## Selenium-doped crystals that contain oxygen, calculated gap between filled and empty levels and distance to the site's neighbours

For 8 selenium-doped crystals that contain oxygen, the gap between filled and empty levels and distance to the site's neighbours given below were calculated with PBEsol, using the unnamed code.

```
crystal    crystal structure                      defect  gap between filled and empty levels (eV)  mean distance to neighbours (Å)
SrSO3                 P2_1/m  Se-doped, cell of 30 atoms                                      4.05                           1.7086
Al4Bi2O9                Pbam  Se-doped, cell of 30 atoms                                      1.89                           2.4806
LaCuO2                  R-3m  Se-doped, cell of 32 atoms                                      2.14                           2.0795
BaLa2PdO5             P4/mbm  Se-doped, cell of 36 atoms                                      2.09                           2.2897
LiNbO2              P6_3/mmc  Se-doped, cell of 32 atoms                                      1.50                           2.3836
HfNb3O6                  R-3  Se-doped, cell of 40 atoms                                      0.84                           2.5253
SiO2                      P1  Se-doped, cell of 60 atoms                                      4.34                           2.2402
CaMoO4                I4_1/a  Se-doped, cell of 24 atoms                                      1.90                           2.2870
```

Crystals with a larger distance to the site's neighbours generally have a smaller gap between filled and empty levels. Se-doped Al4Bi2O9 departs from this tendency: its distance to the site's neighbours is larger than that of Se-doped LiNbO2 (2.4806 Å against 2.3836 Å), yet its gap between filled and empty levels is larger (1.89 eV against 1.50 eV). The distance to the site's neighbours is largest for Se-doped HfNb3O6, at 2.5253 Å, and smallest for Se-doped SrSO3, at 1.7086 Å.